## Crystals of space group P3m1 that contain silicon, computed density of states near the Fermi level and lattice parameter a

Listed here are 9 crystals of space group P3m1 that contain silicon together with their density of states near the Fermi level and lattice parameter a, each calculated with vdW-DF-C09 in SIESTA.

| crystal | DOS within 0.2 eV of the Fermi level (states/eV per atom) | a (Å) |
|---|---|---|
| Si3Pb | 0.18 | 4.0839 |
| Si3Ge2Sn2C3 | 0.21 | 3.2801 |
| Si3C | 0.24 | 3.3974 |
| NiPtRuSi6 | 0.26 | 3.9552 |
| NiPdRuSi6 | 0.26 | 3.9490 |
| Si2Ge2SnC | 0.27 | 3.2105 |
| NiIrRuSi6 | 0.38 | 3.9342 |
| CoNiRuSi6 | 0.38 | 3.8286 |
| NiPtSi | 0.43 | 3.9157 |

Si3Pb shows the largest lattice parameter a, 4.0839 Å, whereas Si2Ge2SnC shows the smallest, 3.2105 Å. The table does not suggest any clear connection between the lattice parameter a and the density of states near the Fermi level. The 3 crystals that contain carbon have a mean lattice parameter a of 3.2960 Å, the remaining ones a mean of 3.9444 Å.

The calculations say nothing about whether all of these crystals can be made. Some of them have not been made and exist only as proposals.